The calculations covered 14 crystals that contain tin. They were done in VASP with PBEsol. The table records the volume per atom and formation energy for each.

```
crystal     structure  volume per atom (Å³)  formation energy (eV/atom)
Ba3SnO          Pm-3m                 31.29                     -1.5143
SnPb             F222                 29.09                      0.0591
Ge3SnSe8           C2                 27.83                     -0.2313
Sn5TeSe2S2       R-3m                 26.09                     -0.4098
Mg2SnPBr3      P4/mmm                 25.10                     -0.9019
HgSnPb3S5        I4mm                 24.38                     -0.4186
ScPtSn2        P4/mmm                 19.52                     -0.6268
CoCu2AuSn4       P2/m                 18.76                     -0.0973
Sn2N         I4_1/amd                 18.02                      0.3456
LiAg5Sn2           Pm                 17.81                     -0.1455
EuSnN2           P3m1                 17.59                     -0.4698
GeSn2O3        P2_1/m                 16.19                     -1.2966
NbW2Si5Sn          Cm                 14.68                     -0.3182
BaAl2SnO6         R32                 10.98                     -2.4714
```

Ba3SnO had the largest volume per atom in the table, 31.29 Å³. BaAl2SnO6 had the smallest, 10.98 Å³. Volume per atom and formation energy showed no clear relation in this table.